# Crystals that contain silver: volume per atom, c-axis Drude plasma energy and Fermi velocity

Values: volume per atom, c-axis Drude plasma energy and Fermi velocity of 14 crystals that contain silver, obtained from PBEsol calculations run in the unnamed plane-wave code.

```
crystal   structure  volume per atom (Å³)  c-axis Drude plasma energy (eV)  mean Fermi velocity (×10⁵ m/s)
Cu2AgRu       I-4m2                13.333                            2.892                            1.73
TiAgIrRu       P3m1                14.886                            3.244                            2.54
TiCu2Ag       I-4m2                13.877                            2.836                            2.76
AgPt       I4_1/amd                15.712                            4.349                            3.27
TiAgRuW        P4mm                15.560                            2.129                            3.43
AgRu           R-3m                14.835                            5.979                            3.73
La2CuAg      P4/mmm                24.532                            4.276                            3.80
TiCuAg2        P3m1                15.373                            3.019                            4.49
AgPd2Sn       P-6m2                19.020                            4.893                            6.63
Ag2Pt     CdI2 type                15.865                            5.904                            9.03
AgSn3         P-3m1                23.914                            6.394                            9.25
Ag2AuSb       P-3m1                19.206                            6.839                            9.91
AlAg       I4_1/amd                16.248                            7.444                           10.05
AgSb        WC type                22.087                            7.107                           11.64
```

The highest c-axis Drude plasma energy belongs to AlAg (7.444 eV), the lowest to TiAgRuW (2.129 eV). The c-axis Drude plasma energy mostly rises with the Fermi velocity: a higher Fermi velocity tends to come with a higher c-axis Drude plasma energy.

TiAgRuW goes against this: its Fermi velocity is higher than that of TiAgIrRu (3.43 ×10⁵ m/s against 2.54 ×10⁵ m/s), yet its c-axis Drude plasma energy is lower (2.129 eV against 3.244 eV). Mean c-axis Drude plasma energy: 2.807 eV for the 4 crystals that contain titanium, 5.608 eV for the rest.